# Computed band gap and mean nearest-neighbour distance across crystals of space group P31m

Below are 6 crystals of space group P31m with their band gap and mean nearest-neighbour distance, each calculated in GPAW using PBEsol.

| crystal | band gap (eV) | mean nearest-neighbour distance (Å) |
|---|---|---|
| PtBi2 | 0.0 | 2.784 |
| PdBi2 | 0.0 | 2.778 |
| NiBi2 | 0.0 | 2.638 |
| Si8GeSn3 | 0.0 | 2.426 |
| Si5Ge4Sn3 | 0.0 | 2.466 |
| Si5PbC6 | 2.1 | 1.914 |

Sorting by mean nearest-neighbour distance roughly reverses the order by band gap: the larger the mean nearest-neighbour distance, the smaller the band gap, on the whole. Going down the group, each step increases the mean nearest-neighbour distance: NiBi2 2.638 Å, PdBi2 2.778 Å, PtBi2 2.784 Å.